Results for films with (10-10) faces: surface energy and work function

The table below lists the surface energy and work function of 10 films with (10-10) faces. All values were calculated with PBEsol in VASP.

```
crystal         crystal structure    film  surface energy (J/m²)  work function (eV)
In(10-10)                P6_3/mmc   8.6 Å                   0.41                 3.9
PdTe2(10-10)            CdI2 type   7.0 Å                   0.46                 4.8
MnPdTe2(10-10)              P-3m1  14.3 Å                   0.55                 4.8
LiCd(10-10)                  R-3m   5.2 Å                   0.69                 3.6
ZnAu(10-10)             NiAs type  13.6 Å                   0.73                 4.1
Al3Cu(10-10)                P-3m1   7.3 Å                   0.78                 3.9
FeSe(10-10)             NiAs type   9.7 Å                   0.81                 5.0
AlAg(10-10)                  R-3m   4.2 Å                   1.06                 4.5
Ru2B3(10-10)             P6_3/mmc   5.0 Å                   2.87                 5.2
Ta2C(10-10)             CdI2 type   8.0 Å                   3.92                 3.8
```

The largest work function in this set belongs to Ru2B3(10-10) (5.2 eV) and the smallest to LiCd(10-10) (3.6 eV). The work function and the surface energy show no clear relation in this table.